The table lists the volume per atom, band gap, maximum atomic spin moment and maximum zone-centre phonon frequency without LO shift of 7 crystals that contain oxygen. All values were calculated with HSE06 in the unnamed plane-wave code.

| crystal | structure | volume per atom (Å³) | band gap (eV) | max. spin moment of an atom (μB) | max. phonon at Γ, no LO shift (cm⁻¹) |
|---|---|---|---|---|---|
| MoO2 | P4_2/mnm | 11.279 | 0.00 | 1.4 | 588 |
| SrMnTeO6 | P312 | 13.400 | 4.02 | 2.7 | 722 |
| NiAgO2 | R-3m | 11.491 | 0.00 | 1.3 | 595 |
| NiAuO2 | R-3m | 11.541 | 0.00 | 1.4 | 609 |
| CaCo2O6 | P-31m | 11.245 | 0.00 | 1.1 | 709 |
| Ba2TaFeO6 | Fm-3m | 13.273 | 2.89 | 4.2 | 809 |
| KBaTi2O6 | Fm-3m | 12.334 | 0.00 | 0.2 | 772 |

In most cases, a larger volume per atom goes with a higher maximum zone-centre phonon frequency without LO shift. A counterexample is found in NiAgO2 and CaCo2O6. With 11.491 Å³ against 11.245 Å³, NiAgO2 has the larger volume per atom. With 595 cm⁻¹ against 709 cm⁻¹, its maximum zone-centre phonon frequency without LO shift is still lower than that of CaCo2O6. Across the table, the maximum zone-centre phonon frequency without LO shift is highest for Ba2TaFeO6 and lowest for MoO2. The two values are 809 cm⁻¹ and 588 cm⁻¹. With 11.279 Å³ and 11.245 Å³, the volumes per atom of MoO2 and CaCo2O6 are close. Their maximum zone-centre phonon frequencies without LO shift of 588 cm⁻¹ and 709 cm⁻¹ are not. Such results say nothing about whether each crystal can actually be made. Some of the crystals have so far been described only on paper.